**Table of lattice parameter a and heat capacity at 300 K for crystals with the bcc structure**

For 8 crystals with the bcc structure, the lattice parameter a and heat capacity at 300 K were calculated with PET-OMAD-S using UPET 0.3.1, and the results are collected in the table below.

```
crystal  a (Å)  isobaric heat capacity at 300 K (J/(K·mol of atoms))
Ba        4.89                                                    26
Sr        4.67                                                    26
Li        3.43                                                    23
Ta        3.28                                                    25
Nb        3.27                                                    24
W         3.16                                                    24
Mo        3.13                                                    23
Cr        2.81                                                    22
```

There is a broad tendency for a larger lattice parameter a to go with a higher heat capacity at 300 K. The tendency does not hold for Li and Nb. The lattice parameter a is 3.43 Å for Li and 3.27 Å for Nb, while the heat capacity at 300 K is 23 J/(K·mol of atoms) and 24 J/(K·mol of atoms) respectively, so the heat capacity at 300 K of Li is lower.